A comparison of minimum direct gap and volume per atom in crystals with the antifluorite structure

Listed below are the minimum direct gap and volume per atom of 10 crystals with the antifluorite structure, as obtained from calculations at the LDA level with GPAW. Unlike the other columns, the mean atomic mass is not a result of the calculations but is obtained from the formula of each crystal.

```
crystal  minimum direct gap (eV)  mean atomic mass (u)  volume per atom (Å³)
Li2O                         5.5                  10.0                  7.90
Na2S                         2.5                  26.0                 21.70
K2Te                         2.3                  68.6                 41.43
K2S                          2.6                  36.8                 30.74
K2O                          2.7                  31.4                 19.69
Na2Te                        2.1                  57.9                 30.04
Li2S                         4.3                  15.3                 14.65
Ca2Si                        0.4                  36.1                 28.75
Ca2Pb                        0.7                  95.8                 34.02
Mg2C                         1.8                  20.2                 12.81
```

Among the crystals in the table, K2Te has the largest volume per atom, at 41.43 Å³, and Li2O has the smallest volume per atom, at 7.90 Å³. A positive relation between volume per atom and mean atomic mass is apparent. Crystals whose volume per atom is larger generally have a higher mean atomic mass, though not in every case. One departure from the trend concerns Na2S and K2O. With 21.70 Å³ against 19.69 Å³, Na2S has the larger volume per atom, but its mean atomic mass (26.0 u) is lower than that of K2O (31.4 u). The mean volume per atom is 30.62 Å³ for the 3 entries that contain potassium and 21.41 Å³ for all other entries. Along the series Li2S 14.65 Å³, Na2S 21.70 Å³, K2S 30.74 Å³, in which one element moves down a group of the periodic table, the volume per atom rises at each step.

LDA usually gives volumes slightly smaller than measured, and therefore densities that are slightly too high.